### Crystals of space group Pm that contain arsenic compared by density and mean nearest-neighbour distance

The rows hold 14 crystals of space group Pm that contain arsenic. Their density and mean nearest-neighbour distance are calculated values, obtained with PBEsol in VASP 6.6.1. Mean atomic masses follow from the formulas. They are not results of the calculations.

| crystal | density (g/cm³) | mean atomic mass (u) | mean nearest-neighbour distance (Å) |
|---|---|---|---|
| Ga2In6As7N | 5.71 | 85.43 | 2.450 |
| GaIn3SbAs3 | 5.57 | 95.09 | 2.580 |
| SbAs2P | 5.55 | 75.64 | 2.487 |
| AlGa3AsN3 | 5.41 | 44.14 | 1.999 |
| Ga4SbAs3 | 5.38 | 78.18 | 2.472 |
| AlGa2InSb2As2 | 5.18 | 84.33 | 2.542 |
| AlGaIn2As4 | 5.13 | 78.25 | 2.498 |
| AlGaInSb2As | 5.12 | 88.33 | 2.586 |
| AlGaInSbAs2 | 5.04 | 80.52 | 2.526 |
| Cd2GeSnAsP3 | 4.93 | 73.00 | 2.439 |
| Ga6In6Sb2AsP9 | 4.88 | 71.02 | 2.442 |
| MgZnCd2As2I2 | 4.76 | 89.77 | 2.569 |
| Al5Ga2In3As10 | 4.66 | 68.40 | 2.477 |
| Al3Ga2InAs6 | 4.59 | 65.40 | 2.467 |

Where the mean atomic mass is higher, the mean nearest-neighbour distance is mostly larger too. One exception is Ga2In6As7N. Its mean atomic mass is higher than that of SbAs2P, 85.43 u against 75.64 u. Yet its mean nearest-neighbour distance is smaller, 2.450 Å against 2.487 Å.